**Table of gap between filled and empty levels, outward shift of the neighbours and maximum shift of a host atom for point defects in crystals that contain tellurium**

Listed below are 6 point defects in crystals that contain tellurium with their gap between filled and empty levels, outward shift of the neighbours and maximum shift of a host atom, all calculated with PBE+D3(BJ) using VASP.

```
crystal     crystal structure                                                                        defect  gap between filled and empty levels (eV)  mean outward shift of neighbours (Å)  max. shift of a host atom (Å)
BiSb3Te5Se                 Cm                                    Sb vacancy (site 2 of 3), cell of 29 atoms                                      0.00                                   0.0                           0.18
Bi2Te3                   R-3m          Bi vacancy, +1% biaxial strain in the (0001) plane, cell of 34 atoms                                      0.00                                   0.0                           0.14
WTeS                    P-6m2  S-on-Te antisite, −1.2% biaxial strain in the (0001) plane, cell of 24 atoms                                      0.00                                   0.0                           0.05
InTe                    P-6m2                                    Te vacancy (site 1 of 2), cell of 31 atoms                                      0.06                                  −0.4                           0.37
Sb4Te5S                    P1                              S-on-Te antisite (site 4 of 5), cell of 30 atoms                                      0.31                                  −0.1                           0.14
W4TeSe7                  P3m1                             Te-on-Se antisite (site 2 of 7), cell of 36 atoms                                      0.70                                   0.1                           0.08
```

No clear trend links the gap between filled and empty levels to the maximum shift of a host atom here.